# Single layers: calculated effective electron mass and effective hole mass

Calculations with GLLB-SC in GPAW provide the effective electron mass and effective hole mass of the 14 single layers compiled below. Geometries were taken from a prior relaxation with rev-vdW-DF2.

| crystal | electron mass (mₑ) | hole mass (mₑ) |
|---|---|---|
| PbSe | 0.15 | 0.160 |
| Si3H | 0.22 | 0.233 |
| Ge2SeS | 0.29 | 0.314 |
| GeSnSeS | 0.55 | 0.392 |
| W2Te3Se | 0.37 | 0.443 |
| WTeSe | 0.34 | 0.444 |
| WMoTe4 | 0.43 | 0.534 |
| MoS2 | 0.45 | 0.559 |
| In2BrCl | 0.36 | 0.585 |
| MoSe2 | 0.54 | 0.623 |
| MoTe2 | 0.56 | 0.666 |
| MoTeSe | 0.61 | 0.816 |
| MgSnO2 | 0.69 | 1.291 |
| GeSiO3 | 1.29 | 1.899 |

Crystals with a larger effective hole mass tend to have a larger effective electron mass. Comparing In2BrCl with GeSnSeS gives a counterexample. The effective hole mass of In2BrCl (0.585 mₑ) exceeds that of GeSnSeS (0.392 mₑ), while the effective electron mass of In2BrCl (0.36 mₑ) is smaller than that of GeSnSeS (0.55 mₑ). For the 3 crystals that contain germanium, the effective electron mass averages 0.71 mₑ. The other crystals average 0.43 mₑ. The smallest effective electron mass in the table is that of PbSe (0.15 mₑ), and the largest effective electron mass is that of GeSiO3 (1.29 mₑ).